Table of electron affinity and surface energy for films with (010) faces

The table below gives the electron affinity and surface energy of 14 films with (010) faces, all calculated with PBEsol in VASP 6.6.1.

```
crystal	crystal structure	film	electron affinity (eV)	surface energy (J/m²)
NaLiH4N2(010)	Fdd2	10.5 Å	1.668	0.216
ScAlN2(010)	Pmmn	10.9 Å	3.062	1.170
Sc4InN5(010)	Immm	6.8 Å	3.228	1.218
ZrS2(010)	P2_1/c	6.3 Å	3.554	1.051
Sb2Te2Se(010)	C2/m	4.2 Å	3.592	0.245
ZrO2(010)	Pca2_1	10.1 Å	3.760	1.784
MgCd2Te3(010)	Imm2	6.9 Å	3.765	0.296
GeSnSb2Te5(010)	Cm	6.1 Å	3.769	0.180
In4SbAsP2(010)	Cm	10.7 Å	4.127	0.516
Al2SiGeO7(010)	Cm	3.9 Å	4.547	2.204
Ta2O5(010)	Pmmn	19.5 Å	4.753	0.753
Ca2ZrSnS6(010)	P2_1/c	14.0 Å	5.168	0.577
V2CdO6(010)	C2/m	3.5 Å	5.170	0.560
LiInF4(010)	Pbcn	17.6 Å	6.149	0.618
```

The electron affinity is largest for LiInF4(010) and smallest for NaLiH4N2(010), the two values being 6.149 eV and 1.668 eV. Across the table, the electron affinity does not follow the surface energy in any evident way. A mean electron affinity of 2.653 eV is found for the 3 crystals that contain nitrogen, and one of 4.396 eV for the remainder.